# Calculated bulk modulus, mean nearest-neighbour distance and density of crystals of four elements

The table lists the bulk modulus, mean nearest-neighbour distance and density of 10 crystals of four elements, calculated with r2SCAN+D3(BJ) in GPAW 26.7.0.

| crystal | structure | bulk modulus (GPa) | mean nearest-neighbour distance (Å) | density (g/cm³) |
|---|---|---|---|---|
| Li6IBrCl4 | Cmmm | 32 | 2.514 | 2.855 |
| Ca2H2BrCl | P4mm | 40 | 2.510 | 3.095 |
| Mg3HgSe2S2 | P3m1 | 56 | 2.505 | 4.119 |
| Zn4TeSe2S | Pm | 66 | 2.405 | 5.290 |
| GaIn3Sb2P2 | Amm2 | 59 | 2.559 | 5.298 |
| ZnCd2Te2S | P3m1 | 48 | 2.616 | 5.507 |
| Na2Ag2TeSe | P4mm | 40 | 2.887 | 5.649 |
| Zn3HgSe2S2 | P3m1 | 68 | 2.399 | 5.763 |
| SiGeBi2Te6 | P31m | 23 | 2.632 | 6.327 |
| ZnHg2Te2S | P3m1 | 47 | 2.630 | 7.085 |

A tendency is seen for the mean nearest-neighbour distance to be smaller where the bulk modulus is higher. One deviation is found for ZnHg2Te2S and Li6IBrCl4. The bulk modulus is 47 GPa for ZnHg2Te2S and 32 GPa for Li6IBrCl4, while the mean nearest-neighbour distance is 2.630 Å and 2.514 Å, so the mean nearest-neighbour distance of ZnHg2Te2S is larger despite its higher bulk modulus. A further exception is found for ZnCd2Te2S and Ca2H2BrCl: the bulk modulus of ZnCd2Te2S is higher (48 GPa against 40 GPa), yet its mean nearest-neighbour distance is larger (2.616 Å against 2.510 Å). The highest bulk modulus in the table is found for Zn3HgSe2S2 (68 GPa), the lowest for SiGeBi2Te6 (23 GPa). The 5 crystals that contain sulfur have a mean bulk modulus of 57 GPa, the remaining ones a mean of 39 GPa.